We calculated the ionisation energy and band gap of 7 single layers with HSE06, using VASP 6.6.1, and the results are given below. Before these calculations, the crystal structures were relaxed with PBEsol.

```
crystal	ionisation energy (eV)	band gap (eV)
GePb3I8	6.65	3.1
GeC	5.27	2.9
CdGeI4	6.29	2.8
Bi6Te6Se2S	5.85	1.5
Cs2O	2.48	1.4
Rb2O	2.05	0.9
Sn2TeSe	4.19	0.9
```

Crystals with a higher ionisation energy mostly had a larger band gap as well. A counterexample was CdGeI4 compared with GeC. Its ionisation energy of 6.29 eV exceeded the 5.27 eV of GeC, but its band gap of 2.8 eV was smaller than the 2.9 eV of GeC.

For the crystals that contain germanium, 3 in all, the mean ionisation energy came to 6.07 eV. The others averaged 3.64 eV. At the top of the range in ionisation energy stood GePb3I8 with 6.65 eV, and at the bottom Rb2O with 2.05 eV.